### Table of crystals of space group I422 that contain bismuth with their lattice parameter c, volume per atom and net spin moment per atom

For 7 crystals of space group I422 that contain bismuth, the table gives the lattice parameter c, volume per atom and net spin moment per atom that PBE calculations in VASP 6.6.1 yield.

| crystal | c (Å) | volume per atom (Å³) | net moment per atom (μB) |
|---|---|---|---|
| Sc10CrBi5 | 5.895 | 24.04 | 0.008 |
| Hf10NiBi5 | 5.623 | 22.20 | 0.000 |
| Hf10CoBi4Sb | 5.586 | 21.92 | 0.067 |
| Nb10FeBi4Sb | 5.339 | 19.75 | 0.157 |
| NbMn10Bi5 | 5.573 | 19.24 | 2.083 |
| Ti2V8MnBi5 | 5.373 | 18.25 | 0.056 |
| V10CoBiSb4 | 5.049 | 16.14 | 0.024 |

The smallest lattice parameter c belongs to V10CoBiSb4 (5.049 Å), the largest lattice parameter c to Sc10CrBi5 (5.895 Å). The lattice parameter c and the volume per atom tend to rise together: a larger lattice parameter c usually comes with a larger volume per atom. The tendency does not hold for NbMn10Bi5 and Nb10FeBi4Sb. Although NbMn10Bi5 has a larger lattice parameter c (5.573 Å against 5.339 Å), its volume per atom is smaller than that of Nb10FeBi4Sb (19.24 Å³ against 19.75 Å³).